### Computed distance to the site's neighbours and density of states near the Fermi level of point defects in crystals that contain rhodium

The table lists the distance to the site's neighbours and density of states near the Fermi level of 15 point defects in crystals that contain rhodium, calculated with r2SCAN in the unnamed code.

```json
[
  {"crystal": "MgRh6As4", "crystal structure": "P-6m2", "defect": "Fe-doped, cell of 33 atoms", "mean distance to neighbours (Å)": 2.3499, "DOS within 0.4 eV of the Fermi level (states/eV per atom)": 0.5},
  {"crystal": "CuRh2Se4", "crystal structure": "spinel", "defect": "As-doped, cell of 28 atoms", "mean distance to neighbours (Å)": 2.4057, "DOS within 0.4 eV of the Fermi level (states/eV per atom)": 0.4},
  {"crystal": "MnRhSb", "crystal structure": "half-Heusler", "defect": "Si-doped, cell of 24 atoms", "mean distance to neighbours (Å)": 2.4806, "DOS within 0.4 eV of the Fermi level (states/eV per atom)": 0.6},
  {"crystal": "Al5Rh2", "crystal structure": "P6_3/mmc", "defect": "Ir-doped, cell of 28 atoms", "mean distance to neighbours (Å)": 2.5258, "DOS within 0.4 eV of the Fermi level (states/eV per atom)": 0.2},
  {"crystal": "AlRh", "crystal structure": "CsCl type", "defect": "Co-doped, cell of 32 atoms", "mean distance to neighbours (Å)": 2.5347, "DOS within 0.4 eV of the Fermi level (states/eV per atom)": 0.3},
  {"crystal": "TaAl5Rh4", "crystal structure": "P4/mmm", "defect": "Ge-doped, cell of 40 atoms", "mean distance to neighbours (Å)": 2.5599, "DOS within 0.4 eV of the Fermi level (states/eV per atom)": 0.3},
  {"crystal": "Co3Rh", "crystal structure": "Cu3Au type", "defect": "Au-doped, cell of 32 atoms", "mean distance to neighbours (Å)": 2.6084, "DOS within 0.4 eV of the Fermi level (states/eV per atom)": 0.8},
  {"crystal": "Rh3Se8", "crystal structure": "R-3", "defect": "Ga-doped, cell of 33 atoms", "mean distance to neighbours (Å)": 2.6086, "DOS within 0.4 eV of the Fermi level (states/eV per atom)": 0.3},
  {"crystal": "CoRh", "crystal structure": "WC type", "defect": "12.5% Ni, +2% biaxial strain in the (0001) plane", "mean distance to neighbours (Å)": 2.6230, "DOS within 0.4 eV of the Fermi level (states/eV per atom)": 0.8},
  {"crystal": "Rh", "crystal structure": "fcc", "defect": "Ru-doped, cell of 27 atoms", "mean distance to neighbours (Å)": 2.6661, "DOS within 0.4 eV of the Fermi level (states/eV per atom)": 1.3},
  {"crystal": "PtRh", "crystal structure": "R-3m", "defect": "6.25% Ni", "mean distance to neighbours (Å)": 2.6931, "DOS within 0.4 eV of the Fermi level (states/eV per atom)": 1.5},
  {"crystal": "Li2Ga4PtRh", "crystal structure": "R-3m", "defect": "25% Pd, +2% biaxial strain in the (0001) plane", "mean distance to neighbours (Å)": 2.6981, "DOS within 0.4 eV of the Fermi level (states/eV per atom)": 0.3},
  {"crystal": "Rh2Sn", "crystal structure": "Pnma", "defect": "25% In", "mean distance to neighbours (Å)": 2.7588, "DOS within 0.4 eV of the Fermi level (states/eV per atom)": 0.7},
  {"crystal": "Ti2Rh", "crystal structure": "I4/mmm", "defect": "2.78% Nb", "mean distance to neighbours (Å)": 2.9071, "DOS within 0.4 eV of the Fermi level (states/eV per atom)": 0.5},
  {"crystal": "RhSn2", "crystal structure": "I4/mcm", "defect": "In-doped, cell of 24 atoms", "mean distance to neighbours (Å)": 3.2285, "DOS within 0.4 eV of the Fermi level (states/eV per atom)": 0.4}
]
```

In these crystals, the distance to the site's neighbours and the density of states near the Fermi level do not appear to be related in any clear way.